Density of states near the Fermi level, change in volume per atom and distance to the site's neighbours for point defects in crystals that contain arsenic

The table below covers 8 point defects in crystals that contain arsenic. For each one it gives the density of states near the Fermi level, change in volume per atom and distance to the site's neighbours as I computed them with PBEsol in VASP 6.6.1.

| crystal | crystal structure | defect | DOS within 0.4 eV of the Fermi level (states/eV per atom) | change in volume (%) | mean distance to neighbours (Å) |
|---|---|---|---|---|---|
| Ga2AsN | P3m1 | 11.1% O | 0.11 | 1.13 | 2.250 |
| NiAs2 | Pnnm | 25% Al | 0.36 | 5.99 | 2.535 |
| Ga2SbAs | R3m | Al-doped, cell of 28 atoms | 0.04 | 0.05 | 2.558 |
| In3As2N | P3m1 | 12.5% S | 0.12 | -0.53 | 2.604 |
| WMoAs2P2 | Cm | 8.33% Te | 0.25 | 1.33 | 2.630 |
| Na5Cd2As3 | I4/mmm | 10% Ba | 0.17 | 6.87 | 3.356 |
| BaFe2As2 | I4/mmm | La-doped, cell of 25 atoms | 0.81 | -2.36 | 3.590 |
| RbFe2As2 | I4/mmm | Sr-doped, cell of 25 atoms | 0.80 | -2.80 | 3.672 |

La-doped BaFe2As2 has the highest density of states near the Fermi level in the table at 0.81 states/eV per atom, and Al-doped Ga2SbAs has the lowest density of states near the Fermi level at 0.04 states/eV per atom. Crystals with a higher density of states near the Fermi level mostly have a larger distance to the site's neighbours as well, though not in every case. It doesn't hold for every pair. For NiAs2 with 25% Al I get a density of states near the Fermi level of 0.36 states/eV per atom and a distance to the site's neighbours of 2.535 Å, for In3As2N with 12.5% S a density of states near the Fermi level of 0.12 states/eV per atom and a distance to the site's neighbours of 2.604 Å, so NiAs2 with 25% Al has the higher density of states near the Fermi level but its distance to the site's neighbours is smaller.